**Results for crystals that contain tungsten: transverse speed of sound, density and Young's modulus**

For 10 crystals that contain tungsten, the transverse speed of sound, density and Young's modulus were calculated with SevenNet-0 using SevenNet 0.13.0. The results are tabulated below. The column for mean atomic mass came from the chemical formula alone, not from any calculation.

| crystal | mean atomic mass (u) | transverse speed of sound (km/s) | density (g/cm³) | Young's modulus (GPa) |
|---|---|---|---|---|
| TaWMoN3 (P3m1) | 84 | 2.752 | 13.153 | 273.8 |
| PtIrWMo (Pmm2) | 167 | 1.980 | 17.991 | 196.5 |
| CrPt2W5 (P-4m2) | 170 | 1.800 | 18.102 | 165.5 |
| CrCo10W (Cm) | 69 | 2.399 | 10.223 | 158.4 |
| Ta2WMo (Immm) | 160 | 1.657 | 15.645 | 121.7 |
| TaW6 (C2/m) | 183 | 1.392 | 18.523 | 103.4 |
| GaWS4 (C2/m) | 64 | 2.314 | 5.222 | 73.3 |
| AlW2Mo3 (Pm) | 114 | 1.321 | 11.881 | 60.5 |
| WPb2TeO8 (I-4) | 71 | 1.568 | 7.477 | 50.5 |
| WMo (CsCl type) | 140 | 1.066 | 14.458 | 48.4 |

At the top of the range for Young's modulus stood TaWMoN3 with 273.8 GPa, and at the bottom stood WMo with 48.4 GPa. In most cases, a crystal with a higher transverse speed of sound also showed a higher Young's modulus. One case ran the other way: CrCo10W, with the higher transverse speed of sound (2.399 km/s against 1.980 km/s for PtIrWMo), had a Young's modulus of 158.4 GPa, lower than the 196.5 GPa of PtIrWMo. The comparison of GaWS4 with CrPt2W5 likewise gave an exception. With 2.314 km/s, GaWS4 had the higher transverse speed of sound (1.800 km/s for CrPt2W5), but its Young's modulus (73.3 GPa) was lower than that of CrPt2W5 (165.5 GPa).